**Calculated values for crystals of space group P3m1: Young's modulus, density, mean nearest-neighbour distance and transverse speed of sound**

The table that follows gives calculated values of Young's modulus, density, mean nearest-neighbour distance and transverse speed of sound for 11 crystals of space group P3m1. All calculations were run in LAMMPS with Stillinger-Weber.

| crystal | Young's modulus (GPa) | density (g/cm³) | mean nearest-neighbour distance (Å) | transverse speed of sound (km/s) |
|---|---|---|---|---|
| Cd4TeSe2S | 71.72 | 5.6 | 2.61 | 2.247 |
| Cd3Te2S | 61.92 | 5.6 | 2.66 | 2.071 |
| Cd2HgSeS2 | 81.53 | 6.1 | 2.54 | 2.299 |
| Hg6TeS5 | 56.28 | 7.8 | 2.55 | 1.629 |
| Cd2HgSe3 | 68.39 | 6.6 | 2.62 | 2.011 |
| Zn3Cd3Te5S | 57.35 | 5.6 | 2.63 | 1.972 |
| ZnCd3TeSe3 | 73.41 | 5.7 | 2.58 | 2.246 |
| CdHgSeS | 73.17 | 6.7 | 2.56 | 2.066 |
| Zn6Te3Se2S | 88.97 | 5.3 | 2.50 | 2.518 |
| Zn2HgTe3 | 48.42 | 6.6 | 2.66 | 1.660 |
| Cd3HgTeSe3 | 62.66 | 6.4 | 2.64 | 1.945 |

The density ranges from 5.3 g/cm³ for Zn6Te3Se2S to 7.8 g/cm³ for Hg6TeS5. Broadly speaking, transverse speed of sound and density move in opposite directions: the crystals whose transverse speed of sound is higher mostly show a lower density. The tendency is not without exceptions. Thus Cd2HgSeS2 has a higher transverse speed of sound than Cd3Te2S (2.299 km/s against 2.071 km/s), yet its density is higher: 6.1 g/cm³ compared with 5.6 g/cm³. Another departure concerns CdHgSeS, whose transverse speed of sound of 2.066 km/s is higher than the 1.945 km/s of Cd3HgTeSe3. Even so, the density of CdHgSeS (6.7 g/cm³) is higher than that of Cd3HgTeSe3 (6.4 g/cm³). Splitting the table, one finds a mean density of 6.7 g/cm³ among the 6 crystals that contain mercury and of 5.6 g/cm³ among the others.

Some of the crystals considered here exist only on paper. The calculations say nothing about whether each can be made.